The following table summarizes calculated shear modulus and mean nearest-neighbour distance for 10 crystals of space group Pm. The calculations employed PET-OMat-S as implemented in UPET.

```
crystal       shear modulus (GPa)  mean nearest-neighbour distance (Å)
Mg2Hg2TeSe2S                14.31                                 2.61
Cd5TeSe3S                   15.31                                 2.67
Au3Pd3Sn2                   16.37                                 2.77
Hg3Pt3Sn2                   16.62                                 2.76
In2Ni3Ag3                   28.03                                 2.69
Al2Ga3In3As8                32.14                                 2.52
PdPt7Se8                    32.36                                 2.46
NiPd2PtSiGe3                47.11                                 2.44
Zr2TiNiSi4                  55.26                                 2.51
Ti2PtWSi4                   57.84                                 2.49
```

The mean nearest-neighbour distance ranges from 2.44 Å for NiPd2PtSiGe3 to 2.77 Å for Au3Pd3Sn2. Crystals with a higher shear modulus tend to have a smaller mean nearest-neighbour distance. A counterexample is given by Hg3Pt3Sn2 and Mg2Hg2TeSe2S. With a shear modulus of 16.62 GPa, Hg3Pt3Sn2 exceeds Mg2Hg2TeSe2S (14.31 GPa) in this respect, but its mean nearest-neighbour distance, 2.76 Å, is larger than the 2.61 Å found for Mg2Hg2TeSe2S.